The calculations covered 10 films with (001) faces that contain nitrogen. They were done in the unnamed code with PBEsol. The table records the work function and mean nearest-neighbour distance for each.

| crystal | crystal structure | film | work function (eV) | mean nearest-neighbour distance (Å) |
|---|---|---|---|---|
| BeInN(001) | Cmce | 10.1 Å | 4.43 | 1.8371 |
| Ti2CrN3(001) | Immm | 8.8 Å | 3.40 | 2.0130 |
| Ti2N(001) | I4_1/amd | 8.8 Å | 3.62 | 2.0410 |
| Ta4N5(001) | I4/m | 8.5 Å | 3.11 | 2.0544 |
| TiN(001) | rock salt | 10.5 Å | 2.91 | 2.0590 |
| Ti2CN(001) | Pmmn | 18.1 Å | 3.92 | 2.0826 |
| HfN(001) | rock salt | 9.0 Å | 2.23 | 2.1779 |
| Hf3CN2(001) | Immm | 14.5 Å | 2.90 | 2.2166 |
| ZrN(001) | rock salt | 15.9 Å | 2.35 | 2.2429 |
| ThN(001) | rock salt | 10.2 Å | 2.18 | 2.4206 |

We saw a tendency in the table. Where the work function was larger, the mean nearest-neighbour distance was mostly smaller. The tendency failed for Ti2CN(001) and Ti2CrN3(001). Ti2CN(001) had a larger work function (3.92 eV against 3.40 eV). But its mean nearest-neighbour distance of 2.0826 Å was larger than the 2.0130 Å of Ti2CrN3(001). ThN(001) had the largest mean nearest-neighbour distance in the table, 2.4206 Å. BeInN(001) had the smallest, 1.8371 Å.